## Calculated band gaps of crystals of four elements

Table 1 gives calculated values of band gaps for 7 crystals of four elements. The calculations used PBE and were run in GPAW. All calculations start from structures that had been relaxed with r2SCAN. The mean atomic mass is included for reference. It is obtained from the formula rather than computed.

| crystal | structure | mean atomic mass (u) | band gap (eV) |
|---|---|---|---|
| CdCu2SiTe4 | I-42m | 97.2 | 0.400 |
| Zr2TiPtSi4 | Pm | 67.2 | 0.000 |
| ZrTiSi2Ge2 | P2 | 56.8 | 0.000 |
| Hf2GeSnO8 | Immm | 56.4 | 2.070 |
| HgSnH2O4 | Pmc2_1 | 48.2 | 0.364 |
| Al6SbAs2P3 | Pm | 43.9 | 0.685 |
| LaScAlN3 | P3m1 | 42.1 | 0.000 |

- A similar mean atomic mass does not imply a similar band gap. ZrTiSi2Ge2 and Hf2GeSnO8 have mean atomic masses of 56.8 u and 56.4 u but band gaps of 0.000 eV and 2.070 eV.
- Knowing the mean atomic mass of a crystal in this table says little about its band gap.
- The 3 crystals that contain silicon have a mean band gap of 0.133 eV. The remaining crystals average 0.780 eV.